Films with (001) faces: work function and net spin moment per atom

Collected below are 8 films with (001) faces and their work function and net spin moment per atom, each value the result of a PBEsol calculation in VASP. These values rest on structures that had already been relaxed with a different method, PBE.

```
crystal,crystal structure,film,work function (eV),net moment per atom (μB)
Fe(001),bcc,9.9 Å,3.96,2.562
Fe2CoNi(001),Cmcm,4.1 Å,4.83,2.046
Mn2As(001),P4/nmm,6.3 Å,3.87,1.840
Fe2CuAuP2(001),–,"8 Å, P at the surface",4.39,1.125
MnP(001),Pnma,11.7 Å,4.99,0.843
Ni(001),fcc,15.8 Å,5.01,0.649
Cr3AsP2(001),–,"9 Å, As at the surface",4.89,0.428
Sr2VO4(001),I4/mmm,19.2 Å,1.94,0.113
```

Knowing the work function of a crystal here says little about its net spin moment per atom. Fe2CoNi(001) and Cr3AsP2(001) have nearly the same work function, 4.83 eV and 4.89 eV, but clearly different net spin moments per atom: 2.046 μB and 0.428 μB.